Computed elastic constant C11, basal-plane lattice thermal conductivity at 300 K and bulk modulus for a set of crystals of three elements

UPET 0.3.1 calculations at the PET-OMAD-S level supplied the elastic constant C11, basal-plane lattice thermal conductivity at 300 K and bulk modulus of the 9 crystals of three elements collected here.

| crystal | C11 (GPa) | basal-plane lattice thermal conductivity at 300 K (W/(m K)) | bulk modulus (GPa) |
|---|---|---|---|
| B3PN2 (I-4m2) | 517.41 | 229 | 260 |
| InAlN2 (R-3m) | 410.66 | 11 | 200 |
| Al2GaN3 (P3m1) | 367.09 | 153 | 190 |
| AlAgO2 (P6_3/mmc) | 295.69 | 42 | 165 |
| CdZnS2 (P-4m2) | 106.09 | 16 | 67 |
| ZnCdSe2 (P3m1) | 79.22 | 4 | 55 |
| Al5Sb4As (R3m) | 97.82 | 27 | 54 |
| HgZnTe2 (P-4m2) | 71.12 | 2 | 45 |
| AlIn3Sb4 (P3m1) | 72.12 | 8 | 43 |

A higher elastic constant C11 generally goes with a higher bulk modulus here, although individual crystals may not follow it. Al5Sb4As and ZnCdSe2 do not fit the pattern. The elastic constant C11 of Al5Sb4As, 97.82 GPa, is higher than that of ZnCdSe2, 79.22 GPa, but its bulk modulus is lower: 54 GPa versus 55 GPa.

Splitting the table helps: the 3 entries that contain nitrogen average 431.72 GPa in elastic constant C11, the remaining ones 120.34 GPa. Across the table, elastic constants C11 run from 71.12 GPa for HgZnTe2 to 517.41 GPa for B3PN2.